### Calculated electronic permittivity and isotopically pure lattice thermal conductivity at 300 K of crystals that contain magnesium

Calculated electronic permittivity and isotopically pure lattice thermal conductivity at 300 K are given below for 11 crystals that contain magnesium. All values were obtained with PBEsol using VASP.

| crystal | structure | electronic relative permittivity | lattice thermal conductivity at 300 K, single isotopes (W/(m K)) |
|---|---|---|---|
| MgZn4Te5 | I-4m2 | 8.28 | 11.30 |
| MgAl2Se4 | spinel | 6.95 | 7.10 |
| MgCdTe2 | Pmc2_1 | 6.89 | 3.88 |
| MgCdTe2 | I-42d | 6.88 | 4.62 |
| Mg2Zn2CdSe5 | I-4m2 | 6.28 | 6.83 |
| MgBe3Se4 | P-43m | 5.79 | 32.17 |
| MgCd2S3 | P3m1 | 5.47 | 10.63 |
| MgBeCdS3 | P3m1 | 5.18 | 6.23 |
| MgZnO2 | Pmmn | 4.10 | 12.04 |
| MgO | rock salt | 3.16 | 64.31 |
| CsMgF3 | cubic perovskite | 2.49 | 3.63 |

Of the crystals listed, MgZn4Te5 has the highest electronic permittivity (8.28) and CsMgF3 the lowest (2.49). Knowing the electronic permittivity of a crystal in this set gives little indication of its isotopically pure lattice thermal conductivity at 300 K. Among the 3 crystals that contain tellurium, the electronic permittivity averages 7.35. Among the remaining crystals it averages 4.93.